# A table of transverse speed of sound, longitudinal speed of sound, minimum optical phonon frequency and elastic constant C33 for crystals that contain platinum

Here we have 8 crystals that contain platinum. For each one the table gives the transverse speed of sound, longitudinal speed of sound, minimum optical phonon frequency and elastic constant C33. These are calculated values, from SevenNet-0 runs in SevenNet.

\begin{tabular}{lrrrrr}
\hline
crystal & structure & transverse speed of sound (km/s) & longitudinal speed of sound (km/s) & min. optical phonon at Γ (cm⁻¹) & C33 (GPa) \\
\hline
FeHgPt2 & P4/mmm & 0.90 & 3.001 & 34.63 & 121 \\
Fe2Co3Cu2Pt7 & P4mm & 1.95 & 4.172 & 23.83 & 250 \\
Cu5Pt3 & P-6m2 & 1.45 & 3.909 & -46.94 & 279 \\
MnCo9PdPt & P3m1 & 2.18 & 4.765 & 65.52 & 264 \\
CaPt3PbO8 & R3m & 2.09 & 4.402 & 75.03 & 144 \\
AlCuPt & P3m1 & 1.65 & 4.178 & 72.79 & 247 \\
HoPtBi & P4\_2/mmc & 1.31 & 3.133 & 53.74 & 144 \\
Ni2PdPt & I4/mmm & 2.11 & 4.699 & 108.41 & 226 \\
\hline
\end{tabular}

In this set, Ni2PdPt has the highest minimum optical phonon frequency: 108.41 cm⁻¹. Cu5Pt3 lies at the other end, with −46.94 cm⁻¹. There is a trend here. As the longitudinal speed of sound goes up, the minimum optical phonon frequency tends to go up too. Expect some exceptions. Here is a case that breaks the rule. Fe2Co3Cu2Pt7 has a longitudinal speed of sound of 4.172 km/s, HoPtBi one of 3.133 km/s. So the longitudinal speed of sound is higher for Fe2Co3Cu2Pt7. Its minimum optical phonon frequency is 23.83 cm⁻¹, though, and that is lower than 53.74 cm⁻¹ for HoPtBi. Split the table in two. The 3 crystals that contain copper have a mean minimum optical phonon frequency of 16.56 cm⁻¹. The others have a mean of 67.47 cm⁻¹. Phonon frequencies should be real. Where the table shows a negative value, the frequency is in fact imaginary. That is the sign of a structure that is not stable in this form. Calculations of this kind do not tell us whether all of these crystals can be made. Some exist only on paper.